# Crystals of space group R-3m, with calculated density and volume per atom

Calculations with PBE in the unnamed code gave the density and volume per atom of the 13 crystals of space group R-3m listed here. The mean atomic mass came from the formula alone and needed no calculation.

\begin{tabular}{lrrr}
\hline
crystal & density (g/cm³) & volume per atom (Å³) & mean atomic mass (u) \\
\hline
RbBr3 & 3.5 & 38.7 & 81.3 \\
KMgBe6 & 1.4 & 16.9 & 14.7 \\
Ta3S4 & 8.3 & 19.1 & 95.9 \\
AsTe2 & 6.4 & 28.6 & 110.0 \\
SiC3 & 2.3 & 11.4 & 16.0 \\
Y3Si2F & 3.4 & 27.7 & 57.0 \\
TaAs3 & 8.8 & 19.2 & 101.4 \\
Hf2Si3 & 8.5 & 17.3 & 88.2 \\
Sn3S5 & 4.6 & 23.1 & 64.6 \\
Mg2Ti2O3 & 4.2 & 10.7 & 27.5 \\
Fe & 7.7 & 12.0 & 55.8 \\
TaH4 & 6.7 & 9.1 & 37.0 \\
Pb3S2 & 8.1 & 27.9 & 137.1 \\
\hline
\end{tabular}

No crystal in the table exceeded TaAs3 in density, which came to 8.8 g/cm³, and none fell below KMgBe6, at 1.4 g/cm³. Crystals with a higher mean atomic mass tended to have a higher density as well. The tendency did not hold for RbBr3 and TaH4. With a higher mean atomic mass (81.3 u against 37.0 u), RbBr3 nevertheless had the lower density of the two (3.5 g/cm³ against 6.7 g/cm³). Although its atoms were heavier, RbBr3 was less dense than TaH4, because its volume per atom was larger: 38.7 Å³ against 9.1 Å³. The tendency did not hold for AsTe2 and Hf2Si3 either. Of the two, AsTe2 had the higher mean atomic mass (110.0 u, against 88.2 u for Hf2Si3), and yet the density of AsTe2, 6.4 g/cm³, was lower than the 8.5 g/cm³ of Hf2Si3. The volume per atom was 28.6 Å³ for AsTe2 and 17.3 Å³ for Hf2Si3. This difference accounted for AsTe2 being the less dense crystal despite its heavier atoms. Averaged over the 3 crystals that contain tantalum, the density was 7.9 g/cm³, and over the rest 5.0 g/cm³.

Calculations with PBE usually give slightly larger volumes than measured, and hence slightly lower densities.